Set out below are the density, basal-plane lattice thermal conductivity at 300 K and lattice parameter a of 10 crystals of space group P3m1. Every value was calculated with the unnamed code, using r2SCAN.

```
crystal	density (g/cm³)	basal-plane lattice thermal conductivity at 300 K (W/(m K))	a (Å)
GaIn5As6	5.488	17.45	4.2586
GaIn5N6	6.763	56.61	3.4866
SiGe2C3	5.093	212.99	3.1803
GaIn3N4	6.715	62.09	3.4550
GaIn3P4	4.581	40.19	4.0865
SiGe2Sn3	5.188	37.99	4.3069
GaIn3As4	5.471	16.45	4.2323
SiGe2Pb3	7.035	19.02	4.4560
GaIn5P6	4.621	43.10	4.1142
GaIn5Sb6	5.559	10.91	4.5762
```

A larger lattice parameter a tends to go with a lower basal-plane lattice thermal conductivity at 300 K in this table. Compare SiGe2Sn3 with GaIn3As4. With 4.3069 Å against 4.2323 Å, SiGe2Sn3 has a larger lattice parameter a, yet its basal-plane lattice thermal conductivity at 300 K of 37.99 W/(m K) is higher than the 16.45 W/(m K) of GaIn3As4. Of the crystals in the table, SiGe2C3 has the highest basal-plane lattice thermal conductivity at 300 K, at 212.99 W/(m K), and GaIn5Sb6 the lowest, at 10.91 W/(m K).